Computed density and volume per atom of crystals that contain indium

The values of density and volume per atom in the table come from PBE calculations in Quantum ESPRESSO on 12 crystals that contain indium. The formula alone fixes the mean atomic mass, so the calculations do not affect it. With PBE, volumes usually come out slightly large, and densities slightly small as a result.

```
crystal              density (g/cm³)  mean atomic mass (u)  volume per atom (Å³)
LiInSe2 (Pna2_1)               4.281                    70                 27.12
Li2GaInO4 (C222_1)             4.283                    33                 12.72
Li3Mg2In2Ni (P-4m2)            4.287                    45                 17.32
ScInO3 (R3m)                   4.703                    42                 14.67
InBAsP (R3m)                   4.900                    58                 19.62
GaIn4Sb3P2 (R3m)               5.133                    96                 30.93
GaIn5Sb2As3P (Cm)              5.256                    95                 30.09
ZnIn4GeN6 (Cm)                 6.532                    57                 14.43
InAgSe2 (R-3m)                 6.867                    95                 23.01
InAg3Bi2O6 (C2/m)              7.474                    79                 17.63
LiInCdNi (F-43m)               7.478                    73                 16.26
ZrMnInAu (P4mm)                9.910                   114                 19.18
```

Where the volume per atom is larger, the mean atomic mass is usually higher too. One exception involves LiInSe2 and ZrMnInAu. The volume per atom of LiInSe2 is larger (27.12 Å³ against 19.18 Å³), but its mean atomic mass is lower (70 u against 114 u).